# Crystals that contain oxygen compared by Poisson's ratio and Debye temperature

Calculations with MACE-MPA-0, run in MACE, provide the Poisson's ratio and Debye temperature of the 13 crystals that contain oxygen in the table below.

```
crystal	Poisson's ratio	elastic Debye temperature (K)
NaCu3O2 (R-3m)	0.46	160
ZnSnBi2O6 (R3)	0.41	195
AlInCd2O5 (P6_3/mmc)	0.38	332
Sr2CuS2O (Immm)	0.34	277
CaSeO4 (Cmcm)	0.30	376
GeSn3O8 (C2/m)	0.28	550
NaTa2AgO6 (R3)	0.28	427
Mg4HfSiO8 (C2/m)	0.28	601
Re3MoO12 (Pmmm)	0.28	571
MgSb2O6 (Cmmm)	0.26	559
BaSr2Ti3O9 (P-3m1)	0.25	638
LaGeNO2 (Pmma)	0.24	555
LuYAl2O6 (P4/mmm)	0.22	681
```

The lowest Poisson's ratio belongs to LuYAl2O6 (0.22), the highest Poisson's ratio to NaCu3O2 (0.46). The Debye temperature and the Poisson's ratio tend to move in opposite directions: a higher Debye temperature usually comes with a lower Poisson's ratio. Mg4HfSiO8 runs against this tendency: its Debye temperature is higher than that of LaGeNO2 (601 K against 555 K), yet its Poisson's ratio is higher (0.28 against 0.24).

The results do not tell us whether each of these crystals can be made. Some are known only on paper.